Below, 11 point defects in crystals that contain aluminium with their outward shift of the neighbours, maximum shift of a host atom, defect formation energy and gap between filled and empty levels, each value calculated at the PBE level in VASP.

| crystal | crystal structure | defect | mean outward shift of neighbours (Å) | max. shift of a host atom (Å) | defect formation energy (eV) | gap between filled and empty levels (eV) |
|---|---|---|---|---|---|---|
| Al3Ga3AsP5 | Cm | P vacancy (site 2 of 5), cell of 23 atoms | -0.129 | 0.44 | 3.132 | 0.000 |
| Al2GaN3 | Cmc2_1 | N-on-Al antisite (site 2 of 2), cell of 24 atoms | 0.014 | 0.34 | 9.000 | 0.059 |
| Al2Ru | I4/mmm | Ru-on-Al antisite, cell of 27 atoms | -0.009 | 0.29 | 3.743 | 0.000 |
| AlGa3P4 | P3m1 | P vacancy (site 2 of 4), cell of 31 atoms | -0.091 | 0.25 | 3.073 | 0.000 |
| Al2GaInN4 | I-4 | Al vacancy (site 1 of 2), cell of 31 atoms | 0.243 | 0.25 | 8.869 | 0.246 |
| ScAlSb2 | R3m | Sc-on-Al antisite, cell of 28 atoms | 0.137 | 0.18 | -0.597 | 0.969 |
| Al3Ga2InAs6 | Cm | In-on-Al antisite (site 3 of 3), cell of 24 atoms | 0.126 | 0.17 | 0.655 | 0.551 |
| AlGaInN3 | P3m1 | In-on-Ga antisite, −1.5% biaxial strain in the (0001) plane, cell of 24 atoms | 0.139 | 0.17 | 1.538 | 0.688 |
| Al5CuS8 | F-43m | S-on-Al antisite (6-fold site), cell of 28 atoms | 0.097 | 0.16 | 4.950 | 0.000 |
| ScAlCu2O4 | P2/m | Cu vacancy (site 2 of 2), cell of 31 atoms | 0.061 | 0.15 | 0.944 | 0.000 |
| Al2AsP | R3m | As-on-P antisite, cell of 28 atoms | 0.066 | 0.07 | 0.261 | 1.416 |

The outward shift of the neighbours of the Al vacancy in Al2GaInN4 is the largest in the set (0.243 Å), and that of the P vacancy in Al3Ga3AsP5 is the smallest (-0.129 Å). There is a positive tendency between outward shift of the neighbours and gap between filled and empty levels. Where the outward shift of the neighbours is larger, the gap between filled and empty levels is mostly larger too. The Al vacancy in Al2GaInN4 and the As-on-P antisite in Al2AsP do not fit the tendency. The outward shift of the neighbours of the Al vacancy in Al2GaInN4 is larger (0.243 Å against 0.066 Å), while its gap between filled and empty levels is smaller (0.246 eV against 1.416 eV). The defects are neutral, and their energies are for atoms exchanged with the pure elements.